### Density and mean nearest-neighbour distance of crystals that contain sulfur

This table holds the calculated density and mean nearest-neighbour distance of 9 crystals that contain sulfur. The calculations were done in SIESTA 5.4.2 at the LDA level. The mean atomic mass in the table is not a calculated result. It follows directly from the formula.

```
crystal	structure	density (g/cm³)	mean atomic mass (u)	mean nearest-neighbour distance (Å)
Ti2SN2	Cmc2_1	3.08	31.16	1.9584
Ti2CS	P6_3/mmc	4.88	34.95	2.2130
Li4Ga4Se5S3	P3m1	4.11	49.86	2.4380
Ge2Sn2SeS7	P3m1	4.62	57.17	2.5227
ZrHfS4	P-4m2	5.66	66.33	2.5125
MgCd4Te2S3	I4mm	6.26	82.53	2.6270
BaSrPb2S6	I-42m	5.06	83.17	2.6001
InCdAsS	R3m	5.34	83.55	2.5481
Bi2S2O	P4/nmm	7.75	99.62	2.5163
```

The mean nearest-neighbour distance is largest for MgCd4Te2S3 (2.6270 Å) and smallest for Ti2SN2 (1.9584 Å). On the whole, a higher mean atomic mass tends to come with a larger mean nearest-neighbour distance. An exception: Bi2S2O has a mean atomic mass of 99.62 u and MgCd4Te2S3 one of 82.53 u, so the mean atomic mass of Bi2S2O is higher. Even so, the mean nearest-neighbour distance of Bi2S2O (2.5163 Å) is smaller than that of MgCd4Te2S3 (2.6270 Å).